### Oxygen vacancies: maximum shift of a host atom and outward shift of the neighbours

The maximum shift of a host atom and outward shift of the neighbours of 16 oxygen vacancies were calculated with SevenNet-0. The program was SevenNet. The results are in the table.

```
crystal       crystal structure                                               defect  max. shift of a host atom (Å)  mean outward shift of neighbours (Å)
LuTaSi2O8                   I-4            O vacancy (site 1 of 2), cell of 23 atoms                          0.208                                  −0.2
Ba2CuO2F                   R-3m                          O vacancy, cell of 41 atoms                          0.363                                  −0.2
ZnCdO2                     P3m1  O vacancy (next to 3 Cd and 1 Zn), cell of 35 atoms                          0.352                                  −0.2
GeSn3O8                    Immm            O vacancy (site 3 of 3), cell of 23 atoms                          0.317                                  −0.1
Ca3Cu2Cl2O4              I4/mmm                          O vacancy, cell of 43 atoms                          0.174                                  −0.1
Sc2AlGaO6                    R3            O vacancy (site 2 of 2), cell of 39 atoms                          0.635                                   0.0
Na2NbBiO6                    R3            O vacancy (site 1 of 2), cell of 29 atoms                          1.043                                   0.0
HfSn3O8                    Pmmm            O vacancy (site 2 of 4), cell of 23 atoms                          0.041                                   0.0
AlGa3O6                      Cm            O vacancy (site 6 of 6), cell of 29 atoms                          0.457                                   0.0
La2ScAlO6                   R-3                          O vacancy, cell of 29 atoms                          0.281                                   0.0
Cd2SnO4                    Pbam            O vacancy (5-fold site), cell of 27 atoms                          0.078                                   0.0
Ti2Pb4Sb2O13               Imm2            O vacancy (site 5 of 7), cell of 41 atoms                          0.311                                   0.0
NbO2                     I4_1/a            O vacancy (site 2 of 2), cell of 23 atoms                          0.129                                   0.1
Y2TaNbO8                     C2            O vacancy (site 4 of 4), cell of 23 atoms                          0.149                                   0.1
ReWO6                    P4/mmm   O vacancy (next to 1 Re and 1 W), cell of 31 atoms                          0.272                                   0.1
HfTi3O8                    Cmmm            O vacancy (site 1 of 3), cell of 23 atoms                          0.372                                   0.3
```

In this table, knowing the maximum shift of a host atom does not tell us much about the outward shift of the neighbours. The O vacancy in Na2NbBiO6 has the largest maximum shift of a host atom in the table, 1.043 Å. The smallest maximum shift of a host atom belongs to the O vacancy in HfSn3O8, with 0.041 Å.